Table of calculated band gaps for crystals that contain cadmium

Calculations with r2SCAN+D4 in VASP were carried out for 14 crystals that contain cadmium. The table gives the resulting band gaps. The atomic positions and cell parameters were fixed at the result of a preceding relaxation with PBE. The mean atomic mass listed in the table is not a result of the calculations but follows directly from the chemical formula.

```
crystal              mean atomic mass (u)  band gap (eV)
Ca2ZnCdSe4 (P4/mmm)                    72            0.0
Cd2BiCl (R3m)                         117            0.0
Cd5Se2S3 (R-3m)                        82            0.2
ZnCdO2 (P-4m2)                         52            0.4
CdHg5Te6 (C2)                         157            0.7
Cd5Te2SeS2 (I-4m2)                     96            0.8
Cd3Te2Se (Imm2)                       112            0.9
MgZn3Cd2O6 (C2)                        45            0.9
BeCd2HgTe4 (Pm)                       118            1.0
Cd2SeS (R3m)                           84            1.1
Cd2SeS (P3m1)                          84            1.1
MgCd2Te3 (P3m1)                       105            1.5
CdHg5S6 (C2)                          109            1.6
Ga2CdO4 (spinel)                       45            2.1
```

For Cd2BiCl and BeCd2HgTe4, the mean atomic mass values of 117 u and 118 u are nearly equal, whereas the band gap values of 0.0 eV and 1.0 eV are not. Sorting the crystals by mean atomic mass does not bring out any consistent trend in the band gap. For the 3 crystals that contain zinc, the band gap averages 0.4 eV. The corresponding figure for the other crystals is 1.0 eV.